The table contains 6 crystals of space group P3m1 together with their densities of states near the Fermi level, which were calculated with MGGAC in VASP 6.6.1. The atomic positions and cell shapes came from an earlier relaxation with r2SCAN. No calculation was needed for the mean atomic mass, as it was obtained from the formula of each crystal.

\begin{tabular}{lrr}
\hline
crystal & DOS within 0.2 eV of the Fermi level (states/eV per atom) & mean atomic mass (u) \\
\hline
V2CoNi2Si4 & 0.422 & 43.4 \\
Nb2CoNi2Si4 & 0.529 & 52.7 \\
CoNi2Mo2Si4 & 0.441 & 53.4 \\
CoNi2W2Si4 & 0.283 & 72.9 \\
Ge3Sn2C & 0.077 & 77.9 \\
GaAgTe2 & 0.259 & 108.2 \\
\hline
\end{tabular}

The density of states near the Fermi level ranged from 0.077 states/eV per atom for Ge3Sn2C to 0.529 states/eV per atom for Nb2CoNi2Si4. Crystals with a higher density of states near the Fermi level tended to have a lower mean atomic mass. Nb2CoNi2Si4 and V2CoNi2Si4 went against this. With 0.529 states/eV per atom, Nb2CoNi2Si4 had a higher density of states near the Fermi level than V2CoNi2Si4, which had 0.422 states/eV per atom. Even so, the mean atomic mass of Nb2CoNi2Si4, 52.7 u, was higher than that of V2CoNi2Si4, 43.4 u.